## Results for films with (100) faces: ionisation energy and band gap

Listed below are the ionisation energy and band gap of 13 films with (100) faces. The numbers come from calculations with LDA as the method and SIESTA as the code. Lattice and atomic positions were taken from an earlier relaxation carried out with r2SCAN.

| crystal | crystal structure | film | ionisation energy (eV) | band gap (eV) |
|---|---|---|---|---|
| SiO2(100) | rutile | 10.5 Å | 8.782 | 4.65 |
| CaLi2SiO4(100) | I-42m | 5.0 Å | 6.748 | 3.44 |
| Sr2HfSnO6(100) | I4/m | 11.4 Å | 6.144 | 2.64 |
| ZnSiN2(100) | Pna2_1 | 13.1 Å | 5.603 | 2.19 |
| Ga2O3(100) | C2/m | 17.9 Å | 7.290 | 2.07 |
| Ga2SeS(100) | Pmn2_1 | 9.3 Å | 5.343 | 1.09 |
| Ca4Bi2O(100) | I4/mmm | 4.7 Å | 3.146 | 1.06 |
| Ga3Sb2P(100) | Imm2 | 8.3 Å | 4.891 | 0.85 |
| SiC(100) | C2/m | 10.0 Å | 4.451 | 0.78 |
| Na3BiO4(100) | I-42m | 7.9 Å | 5.837 | 0.68 |
| Al2GaInN4(100) | I-4 | 9.0 Å | 5.066 | 0.58 |
| HfNbO4(100) | P-42_1m | 9.6 Å | 4.628 | 0.44 |
| CuAsS(100) | Pnma | 11.3 Å | 4.610 | 0.24 |

As a rule, where the ionisation energy is higher, the band gap is larger too. The tendency does not hold for Al2GaInN4(100) compared with Ca4Bi2O(100). With 5.066 eV its ionisation energy is higher than the 3.146 eV of Ca4Bi2O(100), while its band gap of 0.58 eV is smaller than 1.06 eV. A further exception is Ga2O3(100): its ionisation energy of 7.290 eV is higher than that of Sr2HfSnO6(100) (6.144 eV), yet its band gap of 2.07 eV is smaller than that of Sr2HfSnO6(100), which is 2.64 eV. The 4 crystals that contain silicon have a mean band gap of 2.77 eV, the others one of 1.07 eV. Of all crystals in the table, SiO2(100) has the largest band gap, at 4.65 eV, and CuAsS(100) the smallest, at 0.24 eV.